**Calculated maximum zone-centre phonon frequency without LO shift, band gap, volume per atom and minimum optical phonon frequency of crystals that contain fluorine**

The table below gives the maximum zone-centre phonon frequency without LO shift, band gap, volume per atom and minimum optical phonon frequency of 11 crystals that contain fluorine, as calculated with PBEsol in VASP 6.6.1.

| crystal | structure | max. phonon at Γ, no LO shift (cm⁻¹) | band gap (eV) | volume per atom (Å³) | min. optical phonon at Γ (cm⁻¹) |
|---|---|---|---|---|---|
| MgZnAsF | P-6m2 | 321 | 0.000 | 18.6 | −130.7 |
| CsCaF3 | cubic perovskite | 368 | 7.055 | 18.2 | 85.8 |
| Hg2IF | I4mm | 392 | 1.777 | 29.0 | −38.9 |
| RbCdF3 | cubic perovskite | 418 | 3.019 | 17.3 | 54.9 |
| LiF | wurtzite | 532 | 7.589 | 10.0 | 145.3 |
| Mg2NF | I4_1/amd | 566 | 2.191 | 10.9 | 110.9 |
| SrLiAlF6 | P312 | 582 | 7.393 | 12.7 | 94.3 |
| Li2HfF6 | P-31m | 591 | 7.639 | 10.9 | 157.4 |
| MgPdF6 | R-3 | 596 | 1.887 | 12.1 | 136.7 |
| MgZnNF | P3m1 | 646 | 0.000 | 13.6 | 61.2 |
| AgBF4 | Cmcm | 1049 | 2.969 | 13.3 | 10.7 |

A tendency can be seen for the minimum optical phonon frequency to be higher where the band gap is larger. This does not hold for CsCaF3 and MgPdF6. The band gap of CsCaF3 is larger (7.055 eV against 1.887 eV), but its minimum optical phonon frequency is lower, at 85.8 cm⁻¹ against 136.7 cm⁻¹. RbCdF3 and Mg2NF also depart from the tendency. Of the two, the larger band gap belongs to RbCdF3 (3.019 eV versus 2.191 eV), whereas the minimum optical phonon frequency of RbCdF3, 54.9 cm⁻¹, is lower than the 110.9 cm⁻¹ of Mg2NF. For the 3 crystals that contain lithium, the mean band gap is 7.540 eV. For the remaining ones, it is 2.362 eV. In the table of phonon frequencies, a negative value should be read as an imaginary frequency. Where one appears, the structure is not stable in the form that was computed. Some of the crystals here exist only on paper, and calculations of this kind cannot show whether all of them can be made.